**Maximum atomic spin moment and distance to the site's neighbours of palladium-doped crystals that contain nickel**

This table covers 11 palladium-doped crystals that contain nickel. Their maximum atomic spin moment and distance to the site's neighbours were calculated with r2SCAN using the unnamed code.

| crystal | crystal structure | defect | max. spin moment of an atom (μB) | mean distance to neighbours (Å) |
|---|---|---|---|---|
| Ca2NiN2 | I4/mmm | Pd-doped, cell of 30 atoms | 1.133 | 1.92 |
| FeNi3 | Cu3Au type | Pd-doped, cell of 32 atoms | 3.241 | 2.54 |
| GeNi2O4 | spinel | Pd-doped, cell of 28 atoms | 1.681 | 2.18 |
| InNi3 | Cu3Au type | Pd-doped, cell of 32 atoms | 0.381 | 2.67 |
| Co5Ni4 | I4/mmm | Pd-doped, cell of 27 atoms | 1.984 | 2.53 |
| SrNi4O8 | R-3m | Pd-doped, cell of 26 atoms | 0.873 | 1.98 |
| MnNi | CsCl type | Pd-doped, cell of 32 atoms | 3.881 | 2.59 |
| FeNi | P4/mmm | Pd-doped, cell of 32 atoms | 3.004 | 2.57 |
| Ni3Pt | Cu3Au type | Pd-doped, cell of 32 atoms | 0.921 | 2.62 |
| FeCo4Ni4 | I4/mmm | Pd-doped, cell of 27 atoms | 3.039 | 2.53 |
| MnFeNi6 | Fm-3m | Pd-doped, cell of 32 atoms | 3.555 | 2.55 |

Sorting the table by maximum atomic spin moment does not bring the distances to the site's neighbours into any clear order. Averaged over the 4 crystals that contain iron, the maximum atomic spin moment is 3.210 μB, against 1.551 μB for the rest.